Table of volume per atom and electron mean free path at 300 K: crystals of space group I4/mmm

Each row below is one of 9 crystals of space group I4/mmm, with its volume per atom and electron mean free path at 300 K as calculated by the unnamed code using PBEsol.

```
crystal   volume per atom (Å³)  electron mean free path at 300 K (nm)
Ta3Nb2                   17.61                                      3
NbRe2                    15.52                                      4
BaRh2P2                  19.16                                      5
Pt3W                     14.99                                      6
AgPt2                    15.50                                      6
AgPt3                    15.31                                      6
HfRu2Si2                 15.17                                      6
Hf2Cu                    18.08                                      8
ScAg2                    18.00                                     19
```

Knowing the volume per atom of a crystal here tells you little about its electron mean free path at 300 K. Similar volume per atom does not guarantee similar electron mean free path at 300 K: Hf2Cu has 18.08 Å³ and 8 nm, while ScAg2 has 18.00 Å³ and 19 nm.